**Computed shear modulus, lattice parameter a and bulk modulus of crystals of space group Pa-3**

The table lists shear modulus, lattice parameter a and bulk modulus for 10 crystals of space group Pa-3, calculated at the LDA level with SIESTA.

| crystal | shear modulus (GPa) | a (Å) | bulk modulus (GPa) |
|---|---|---|---|
| GeO2 | 162.0 | 4.703 | 266 |
| RuS2 | 137.5 | 5.572 | 204 |
| WS2 | 60.8 | 5.806 | 178 |
| PtS2 | 46.5 | 5.802 | 161 |
| HfS2 | 40.9 | 6.167 | 126 |
| HfSe2 | 35.2 | 6.469 | 106 |
| TiSe2 | 34.2 | 6.232 | 101 |
| PtTe2 | 32.6 | 6.602 | 110 |
| PdTe2 | 31.7 | 6.579 | 98 |
| ZrSe2 | 27.6 | 6.534 | 96 |

Among these crystals, the largest lattice parameter a belongs to PtTe2 and the smallest lattice parameter a to GeO2. Where the shear modulus is higher, the lattice parameter a is mostly smaller. Compare PtTe2 with ZrSe2: the shear modulus is 32.6 GPa against 27.6 GPa, while the lattice parameter a is 6.602 Å against 6.534 Å, so the lattice parameter a of PtTe2 is larger despite its higher shear modulus. Going down the group in TiSe2 6.232 Å, ZrSe2 6.534 Å, HfSe2 6.469 Å, the lattice parameter a changes direction along the way.